**Band gap and mean nearest-neighbour distance across a set of crystals that contain selenium**

VASP 6.6.1 was used with r2SCAN to calculate band gap and mean nearest-neighbour distance. The calculations cover 11 crystals that contain selenium. The table below gives the results. The column for mean atomic mass does not come from the calculations. It is derived from the formula of each crystal.

```
crystal,structure,band gap (eV),mean atomic mass (u),mean nearest-neighbour distance (Å)
BaZrSe3,P6_3/mmc,0.00,93,2.8685
Sn4Te2SeS,P4/mmm,0.00,105,3.0828
P2SeO2,I4/mmm,0.00,35,2.1945
HfPtTe2Se2,P2/m,0.00,131,2.6416
Hg7Te5SeS,Cm,0.00,154,2.7317
Ga2CuAuSe4,I-4,0.15,89,2.4464
AlCuSeS,R3m,0.53,50,2.2644
ZnCu2SiSe4,I-42m,0.81,67,2.3519
Ba2SeS,R-3m,2.43,96,3.2491
Mg3ZnSe4,P3m1,2.54,57,2.5239
Rb2SeCl6,Fm-3m,2.67,51,2.6682
```

The mean nearest-neighbour distance ranges from 2.1945 Å for P2SeO2 to 3.2491 Å for Ba2SeS. Crystals with a higher mean atomic mass mostly have a larger mean nearest-neighbour distance as well. HfPtTe2Se2 and BaZrSe3 are an example of an exception. Although the mean atomic mass of HfPtTe2Se2 is higher, at 131 u against 93 u, its mean nearest-neighbour distance is smaller, at 2.6416 Å against 2.8685 Å.